The maximum atomic spin moments of the 10 crystals of space group P4/mmm that contain platinum in the following table are calculated values, obtained with LDA as implemented in FLEUR. Before these calculations, all structures were relaxed with PBEsol. The mean atomic mass listed in the table is not a result of the calculations but follows directly from the chemical formula.

```
crystal	max. spin moment of an atom (μB)	mean atomic mass (u)
Co9Ni2Pt	1.65	70.2
CoNi6Pt	1.75	75.8
CrPdPt2	2.47	137.1
Fe6AgPt	2.52	79.8
Fe5Co4Pt	2.69	71.0
Fe5Pd4Pt	2.81	90.0
FePdPt2	3.10	138.1
FePt3	3.14	160.3
FePd6Pt	3.16	111.2
MnCoPt6	3.54	160.5
```

Among the entries, MnCoPt6 has the largest maximum atomic spin moment at 3.54 μB, while Co9Ni2Pt has the smallest, at 1.65 μB. There is a general tendency for the maximum atomic spin moment to be larger in crystals whose mean atomic mass is higher. The tendency does not hold for every pair. CrPdPt2 has the higher mean atomic mass (137.1 u against 71.0 u for Fe5Co4Pt), yet its maximum atomic spin moment of 2.47 μB is smaller than that of Fe5Co4Pt, at 2.69 μB. Among the 6 crystals that contain iron, the maximum atomic spin moment averages 2.90 μB, whereas the others give a mean of 2.35 μB. Similar mean atomic masses, 70.2 u for Co9Ni2Pt and 71.0 u for Fe5Co4Pt, go here with distinctly different maximum atomic spin moments, 1.65 μB and 2.69 μB.